### Films that contain aluminium: band gap and electron affinity

The table below gathers 8 films that contain aluminium and gives their band gap and electron affinity, all calculated with r2SCAN in GPAW. All values refer to crystal structures that were relaxed beforehand with PBEsol.

| crystal | crystal structure | film | band gap (eV) | electron affinity (eV) |
|---|---|---|---|---|
| Al4Ga2Bi3Sb3(11-20) | – | 9 Å, Bi at the surface | 0.72 | 3.796 |
| AlGaAsN(11-20) | P3m1 | 5.4 Å | 0.84 | 4.453 |
| Al5As4P(100) | Imm2 | 6.0 Å | 0.51 | 5.100 |
| Al2AsP(11-20) | P3m1 | 11.8 Å | 1.96 | 3.827 |
| LiAlH4(110) | P-43m | 5.7 Å | 5.13 | 2.304 |
| Al2GaP3(010) | Imm2 | 17.4 Å | 1.46 | 4.356 |
| Al4GaAs5(100) | Imm2 | 4.0 Å | 2.19 | 3.629 |
| GaAlAs2(11-20) | R3m | 6.0 Å | 0.50 | 4.935 |

The largest electron affinity in the table belongs to Al5As4P(100), at 5.100 eV, while LiAlH4(110) sits at the other end with 2.304 eV. In most cases, the crystals with the larger band gap turn out to be the ones with the smaller electron affinity. Not every crystal follows suit. Although Al2GaP3(010) exceeds Al4Ga2Bi3Sb3(11-20) in band gap, with 1.46 eV against 0.72 eV, its electron affinity of 4.356 eV is larger than that of Al4Ga2Bi3Sb3(11-20), which is 3.796 eV. A mean electron affinity of 4.389 eV for the 5 crystals that contain arsenic stands against 3.485 eV for all the others.